**Crystals that contain gallium: net spin moment per atom, mean nearest-neighbour distance and density**

Calculations with r2SCAN+rVV10 in the unnamed plane-wave code give the net spin moment per atom, mean nearest-neighbour distance and density of the 12 crystals that contain gallium shown in the table.

\begin{tabular}{lrrrr}
\hline
crystal & structure & net moment per atom (μB) & mean nearest-neighbour distance (Å) & density (g/cm³) \\
\hline
Ga2Fe2Te5 & P-3m1 & 0.813 & 2.65 & 6.000 \\
GaNi3 & Cu3Au type & 0.235 & 2.49 & 9.303 \\
Ga2Ni9Ge & P-3m1 & 0.191 & 2.49 & 9.354 \\
Ga2Fe2Se5 & P-3m1 & 0.889 & 2.45 & 5.431 \\
V3Ga3As8 & P-6 & 0.075 & 2.40 & 4.907 \\
TiGaCl6 & R3 & 0.125 & 2.38 & 2.894 \\
Ga2Fe2S5 & P-3m1 & 0.889 & 2.32 & 4.023 \\
CrGa2S4 & P-3m1 & 0.550 & 2.30 & 3.754 \\
MnGa2S4 & P-3m1 & 0.714 & 2.28 & 3.719 \\
Ga2CoS4 & P-3m1 & 0.143 & 2.27 & 4.080 \\
Ga2CoO4 & spinel & 0.429 & 1.97 & 6.056 \\
Ga2Fe2O5 & P-3m1 & 0.912 & 1.93 & 5.632 \\
\hline
\end{tabular}

The net spin moment per atom ranges from 0.075 μB for V3Ga3As8 to 0.912 μB for Ga2Fe2O5. No clear trend connects the net spin moment per atom with the mean nearest-neighbour distance for these crystals. The 4 crystals that contain iron have a mean net spin moment per atom of 0.876 μB. The others have a mean of 0.308 μB.